Here we give calculated distance to the site's neighbours and change in volume per atom for 11 germanium-doped crystals that contain sulfur. All values come from MACE-MPA-0+D3(BJ) runs in MACE 0.3.16.

```
crystal	crystal structure	defect	mean distance to neighbours (Å)	change in volume (%)
Sb2S3	C2/m	Ge-doped, cell of 30 atoms	2.431	-2.667
FeAg2SnS4	Fmm2	Ge-doped, cell of 32 atoms	2.290	-1.628
Ga3InSe2S2	P3m1	Ge-doped, cell of 32 atoms	2.384	-1.415
Sb2Te2S	P1	Ge-doped, cell of 30 atoms	2.481	-1.233
SnS2	CdI2 type	Ge-doped, cell of 27 atoms	2.461	-1.026
Ga4SeS3	P3m1	Ge-doped, cell of 32 atoms	2.379	-0.534
GaS	P6_3/mmc	Ge-doped, +0.8% biaxial strain in the (0001) plane, cell of 32 atoms	2.381	-0.127
MoS2	P6_3/mmc	Ge-doped, cell of 24 atoms	2.595	0.117
Ga4Se3S	P3m1	Ge-doped, −2.4% biaxial strain in the (0001) plane, cell of 32 atoms	2.455	0.133
CdS	wurtzite	Ge-doped, cell of 48 atoms	2.613	0.556
LiZnPS4	I-4	Ge-doped, cell of 35 atoms	2.215	1.941
```

The largest change in volume per atom in the table belongs to Ge-doped LiZnPS4 (1.941 %), the smallest to Ge-doped Sb2S3 (-2.667 %). Within this set, distance to the site's neighbours and change in volume per atom appear unrelated.